Energy above the bulk and mean nearest-neighbour distance of single layers

Below are energy above the bulk and mean nearest-neighbour distance of 17 single layers, calculated with MACE-MPA-0+D3(BJ) using MACE.

| crystal | energy above the bulk (J/m²) | mean nearest-neighbour distance (Å) |
|---|---|---|
| ScSiSe3 | 0.33 | 2.3683 |
| ZrHf2Se2S4 | 0.43 | 2.5728 |
| TiSn2Se2S4 | 0.46 | 2.5337 |
| BaSnF4 | 0.31 | 2.3504 |
| BiSbI6 | 0.20 | 3.0505 |
| BiSbTe3 | 0.51 | 3.0495 |
| ZrHf2Se4S2 | 0.43 | 2.5995 |
| TiS5 | 0.36 | 2.2470 |
| ZrHf2Ti2S10 | 0.40 | 2.4637 |
| LiAuI4 | 0.26 | 2.7058 |
| GaS | 0.33 | 2.3498 |
| LiHf2CuSe5 | 0.64 | 2.5638 |
| Cd3HgBr3Cl5 | 0.18 | 2.7133 |
| ZrHf4S10 | 0.40 | 2.5407 |
| InBiSe3 | 0.37 | 2.7999 |
| Y2Bi2Te3Se3 | 0.44 | 2.9392 |
| HfPt2Se6 | 0.58 | 2.5373 |

In this set, the mean nearest-neighbour distance shows no clear trend with the energy above the bulk. BiSbI6 has the largest mean nearest-neighbour distance (3.0505 Å), TiS5 the smallest (2.2470 Å).